### Mean nearest-neighbour distance, density and minimum direct gap for a set of crystals of space group P6_3/mmc

Below are the calculated mean nearest-neighbour distance, density and minimum direct gap of 13 crystals of space group P6_3/mmc. All values were obtained with MS2 in VASP.

| crystal | mean nearest-neighbour distance (Å) | density (g/cm³) | minimum direct gap (eV) |
|---|---|---|---|
| C | 1.5345 | 3.5 | 5.980 |
| Li3N | 2.0264 | 1.8 | 2.458 |
| MgMoN2 | 2.1250 | 6.4 | 1.803 |
| MgWN2 | 2.1254 | 10.2 | 1.849 |
| ScN | 2.1551 | 3.6 | 1.484 |
| Si | 2.3466 | 2.3 | 1.688 |
| Li3P | 2.4481 | 1.5 | 2.414 |
| BaO | 2.6001 | 5.2 | 2.485 |
| Li3Bi | 2.7227 | 4.7 | 1.028 |
| PbS | 2.8780 | 6.2 | 1.550 |
| BaLiAs | 2.9212 | 4.5 | 1.163 |
| BaLiSb | 3.0942 | 4.7 | 1.051 |
| BaLiBi | 3.1494 | 5.9 | 0.688 |

As a rule, though with exceptions, the crystals with a larger mean nearest-neighbour distance have a smaller minimum direct gap. The tendency does not hold for BaO and MgMoN2. The mean nearest-neighbour distance of BaO is larger, 2.6001 Å against 2.1250 Å, but its minimum direct gap, 2.485 eV, is larger than that of MgMoN2, 1.803 eV. One more deviation occurs between Li3P and ScN. Despite the larger mean nearest-neighbour distance of Li3P (2.4481 Å, compared with 2.1551 Å for ScN), its minimum direct gap is larger: 2.414 eV against 1.484 eV. In the series BaLiAs 2.9212 Å, BaLiSb 3.0942 Å, BaLiBi 3.1494 Å, one element is replaced by the next one down its group, and the mean nearest-neighbour distance rises at each step. The largest mean nearest-neighbour distance in the table belongs to BaLiBi, at 3.1494 Å. The smallest mean nearest-neighbour distance belongs to C, at 1.5345 Å.